We report the effective hole mass and effective electron mass of 10 crystals that contain gallium. All values were computed with PBE+D3(BJ) in VASP.

\begin{tabular}{lrr}
\hline
crystal & hole mass (mₑ) & electron mass (mₑ) \\
\hline
GaInSe2 (P3m1) & 0.122 & 0.07 \\
GaInTeSe (R3m) & 0.123 & 0.07 \\
Ga2In6Se5S3 (P3m1) & 0.179 & 0.10 \\
Ga4TeSe3 (Cm) & 0.181 & 0.11 \\
Ga5InSe4S2 (Cm) & 0.250 & 0.13 \\
GaInSe2 (C2/m) & 0.264 & 0.19 \\
Ga4SeS3 (P-3m1) & 0.357 & 0.19 \\
Ga5InS6 (Cm) & 0.376 & 0.19 \\
AlGaO3 (R3c) & 1.528 & 0.33 \\
AlGaBi2O6 (R3) & 1.637 & 0.52 \\
\hline
\end{tabular}

We separate the 7 crystals that contain selenium from the rest. Their mean effective electron mass is 0.12 mₑ, against 0.35 mₑ for the others. A larger effective hole mass usually goes with a larger effective electron mass in this set.